### Calculated minimum optical phonon frequency, maximum zone-centre phonon frequency without LO shift and mean nearest-neighbour distance of crystals of space group R3m that contain phosphorus

We report here the minimum optical phonon frequency, maximum zone-centre phonon frequency without LO shift and mean nearest-neighbour distance of 18 crystals of space group R3m that contain phosphorus. Each value comes from a SevenNet-l3i5 calculation run in SevenNet 0.13.0.

| crystal | min. optical phonon at Γ (cm⁻¹) | max. phonon at Γ, no LO shift (cm⁻¹) | mean nearest-neighbour distance (Å) |
|---|---|---|---|
| GaB3Sb2P2 | 68.7 | 814.6 | 2.106 |
| Al2Ga3AsP4 | 49.5 | 408.5 | 2.385 |
| Al5As2P3 | 54.4 | 425.4 | 2.396 |
| Al2GaInP4 | 55.5 | 417.2 | 2.398 |
| Ga5As2P3 | 45.3 | 341.0 | 2.399 |
| Ga2AsP | 74.0 | 325.8 | 2.406 |
| Al2GaIn2P5 | 45.3 | 417.0 | 2.411 |
| AlGa6As4P3 | 34.0 | 351.1 | 2.423 |
| AlInP2 | 89.0 | 408.1 | 2.426 |
| AlInAsP | 77.7 | 357.8 | 2.493 |
| Ga4Sb2AsP | 38.2 | 333.1 | 2.505 |
| AlIn4P5 | 46.5 | 410.3 | 2.514 |
| In7As3P4 | 27.9 | 330.0 | 2.601 |
| In2AsP | 52.4 | 313.7 | 2.606 |
| In5As4P | 32.5 | 311.3 | 2.647 |
| In4BiAsP2 | 26.2 | 313.5 | 2.651 |
| GaIn3Sb2P2 | 27.1 | 312.1 | 2.652 |
| AlIn3Bi2P2 | 20.2 | 311.2 | 2.694 |

Among these crystals, AlIn3Bi2P2 has the largest mean nearest-neighbour distance (2.694 Å), while GaB3Sb2P2 has the smallest (2.106 Å). When the crystals are compared pairwise, the one with the larger mean nearest-neighbour distance mostly has the lower maximum zone-centre phonon frequency without LO shift. An exception is found in AlIn4P5 and Ga2AsP. The mean nearest-neighbour distance is 2.514 Å for AlIn4P5 and 2.406 Å for Ga2AsP, so AlIn4P5 has the larger mean nearest-neighbour distance, while its maximum zone-centre phonon frequency without LO shift, 410.3 cm⁻¹, is higher than that of Ga2AsP, 325.8 cm⁻¹. The comparison of AlInP2 with Ga5As2P3 also runs against the tendency. Although the mean nearest-neighbour distance of AlInP2 is larger (2.426 Å against 2.399 Å), its maximum zone-centre phonon frequency without LO shift of 408.1 cm⁻¹ is higher than the 341.0 cm⁻¹ found for Ga5As2P3.